This table holds change in volume per atom, maximum gap near the Fermi level and distance to the site's neighbours of 11 point defects in crystals that contain cadmium, each computed with PBEsol using VASP 6.6.1.

| crystal | crystal structure | defect | change in volume (%) | max. gap near the Fermi level (eV) | mean distance to neighbours (Å) |
|---|---|---|---|---|---|
| CsCdF3 | cubic perovskite | Rb-doped, cell of 40 atoms | -0.4 | 3.169 | 3.1232 |
| Zn2CdHgTe2Se2 | Pm | 25% Sb | 1.3 | 0.207 | 2.9459 |
| MgCdHgTe3 | P3m1 | Na-doped, cell of 24 atoms | 1.1 | 0.355 | 2.9354 |
| ZnCd6Te7 | Cm | 8.33% In | 1.4 | 0.506 | 2.9080 |
| ZnCdSe2 | P3m1 | Br-doped, cell of 36 atoms | 1.5 | 0.669 | 2.7813 |
| AlCdAsSe | R3m | Sn-doped, cell of 28 atoms | 2.7 | 0.754 | 2.7075 |
| Mg2CdSe2S | Cmc2_1 | 25% As | 0.0 | 1.091 | 2.6085 |
| CdCu2SiSe4 | I-4 | Ag-doped, cell of 32 atoms | -0.7 | 0.421 | 2.5641 |
| Al2CdS4 | spinel | 12.5% As | 2.4 | 1.001 | 2.5112 |
| ZnCd4Se2S3 | R3m | 25% Al | -3.1 | 0.222 | 2.4007 |
| Mg4ZnCdO6 | P-3m1 | Li-doped, cell of 48 atoms | -0.6 | 2.209 | 2.1671 |

The maximum gap near the Fermi level ranges from 0.207 eV for Zn2CdHgTe2Se2 with 25% Sb to 3.169 eV for Rb-doped CsCdF3. In this set, the distance to the site's neighbours does not follow the maximum gap near the Fermi level in any clear way. The 6 crystals that contain selenium have a mean maximum gap near the Fermi level of 0.561 eV. The others average 1.448 eV.